Below are the density, density of states near the Fermi level and volume per atom of 8 crystals of three elements. Every value was computed with optB86b-vdW using VASP.

```
crystal	structure	density (g/cm³)	DOS within 0.2 eV of the Fermi level (states/eV per atom)	volume per atom (Å³)
Ti2Cu3Ag	P3m1	7.626	0.8	14.308
ZrNbO4	R-3m	6.450	1.0	10.647
SrZnSi	P6_3/mmc	4.250	0.2	23.582
HfGa5Co	P4/mmm	8.811	0.4	15.778
ZrTiSi4	F222	4.512	0.4	15.421
Sn3TeSe5	P3m1	5.968	0.2	27.163
VW2Si6	Fmmm	8.105	0.3	13.365
MnFePd6	P4/mmm	10.762	0.7	14.451
```

Sn3TeSe5 has the largest volume per atom in the table, at 27.163 Å³, while ZrNbO4 has the smallest volume per atom, at 10.647 Å³. A larger volume per atom tends to go with a lower density of states near the Fermi level, although not in every case. Comparing MnFePd6 and VW2Si6 shows an exception. The volume per atom is larger for MnFePd6 (14.451 Å³) than for VW2Si6 (13.365 Å³). The density of states near the Fermi level, however, is higher for MnFePd6 (0.7 states/eV per atom) than for VW2Si6 (0.3 states/eV per atom).